**Computed minimum direct gaps for a set of crystals that contain barium**

Listed below are the minimum direct gaps of 6 crystals that contain barium, as obtained from calculations at the PBE+D3(BJ) level with CP2K. The calculations were performed on structures that had been relaxed with PBEsol beforehand. The mean atomic mass requires no calculation of the kind reported here, since it is fixed by the chemical formula.

| crystal | mean atomic mass (u) | minimum direct gap (eV) |
|---|---|---|
| Ba2ZnN2 (I4/mmm) | 74 | 0.450 |
| Ba3Na3BiP2 (P-6) | 84 | 0.498 |
| BaZnSO (Cmcm) | 63 | 2.449 |
| BaSnO3 (R-3) | 61 | 3.142 |
| BaO2 (I4/mmm) | 56 | 2.193 |
| BaNaBi (P-62m) | 123 | 0.404 |

The data suggest an inverse tendency: where the mean atomic mass is higher, the minimum direct gap is usually smaller. Ba3Na3BiP2 and Ba2ZnN2 go against this tendency. Ba3Na3BiP2 has the higher mean atomic mass of the two (84 u against 74 u). Yet its minimum direct gap is larger: 0.498 eV against 0.450 eV. Of the crystals in the table, 3 contain oxygen. Their minimum direct gap averages 2.595 eV, against 0.451 eV for the others. Among the crystals in the table, BaSnO3 has the largest minimum direct gap, at 3.142 eV, and BaNaBi has the smallest minimum direct gap, at 0.404 eV.